### Table of distance to the site's neighbours and change in volume per atom for point defects in crystals that contain gallium

The following table contains the calculated distance to the site's neighbours and change in volume per atom for 13 point defects in crystals that contain gallium. All values were obtained with PET-OMat-S in UPET 0.3.1.

| crystal | crystal structure | defect | mean distance to neighbours (Å) | change in volume (%) |
|---|---|---|---|---|
| GaCuTe2 | R3m | 12.5% P | 2.398 | -5.23 |
| Al4GaInN6 | P3m1 | Ti-doped, cell of 48 atoms | 1.955 | 0.76 |
| InGaZnO4 | R3m | Cd-doped, cell of 28 atoms | 2.181 | 3.32 |
| Ga3InSbAs3 | Cm | 5.56% C | 2.127 | -2.70 |
| Al3Ga2P5 | R3m | 25% Si | 2.314 | -0.80 |
| Ca3Ga8 | Immm | 12.5% Zn | 2.524 | -2.35 |
| Ga4Sb3P | P-43m | 8.33% Te | 2.775 | 0.72 |
| Ga2FeNi5N2 | I4/mmm | 20% In | 2.590 | 14.03 |
| Al5GaP3N3 | Cm | S-doped, cell of 36 atoms | 2.394 | 4.02 |
| GaIn2P3 | P3m1 | Pb-doped, cell of 36 atoms | 2.720 | 2.24 |
| GaInO3 | R32 | 12.5% Zn | 2.207 | -0.83 |
| Al2Ga3Sb5 | R3m | Hg-doped, cell of 30 atoms | 2.798 | 0.98 |
| GaAlP2 | Cm | 25% Ni | 2.256 | -2.71 |

Among these crystals, the change in volume per atom reached its maximum of 14.03 % for Ga2FeNi5N2 with 20% In and its minimum of -5.23 % for GaCuTe2 with 12.5% P. In this set of crystals, the change in volume per atom varied without any apparent dependence on the distance to the site's neighbours. The mean change in volume per atom was 6.27 % among the 3 crystals that contain nitrogen and -0.74 % among those that did not.